Below you will find 14 crystals that contain silicon, together with their formation energy, minimum direct gap and density. These numbers were calculated using VASP 6.6.1 and PBEsol.

```
crystal,structure,formation energy (eV/atom),minimum direct gap (eV),density (g/cm³)
K2SiF6,Fm-3m,-3.19,7.5,2.783
ZrHfSi2O8,Pmmm,-2.90,1.9,6.014
TiSi3O8,Cmmm,-2.84,1.7,4.243
Zr2SiPbO8,I-4m2,-2.58,2.2,6.074
TiSi2SnO8,Pm,-2.54,1.6,5.098
HfSiSn2O8,Pmmm,-2.35,1.6,7.035
HfSiGe2O8,P3m1,-2.35,3.3,3.033
La3AgSiS7,P6_3,-1.66,2.0,4.867
Cd4Si3GeN8,P1,-0.54,1.9,6.143
SiSe2,P3_121,-0.30,1.6,4.161
Mg3ZnSi4As8,P1,-0.24,1.1,3.841
Zn4SiSn3P8,C2,-0.20,1.2,4.338
Si2BP,I-42d,-0.18,0.2,2.692
Si5PbC6,P3m1,0.17,1.0,5.055
```

Of the crystals in the table, K2SiF6 has the largest minimum direct gap, at 7.5 eV, and Si2BP has the smallest, at 0.2 eV. The minimum direct gap and the formation energy tend to move in opposite directions in this table, although not without exception. Compare HfSiGe2O8 with ZrHfSi2O8. Although HfSiGe2O8 has the larger minimum direct gap of the two (3.3 eV and 1.9 eV), its formation energy of −2.35 eV/atom is higher than the −2.90 eV/atom of ZrHfSi2O8.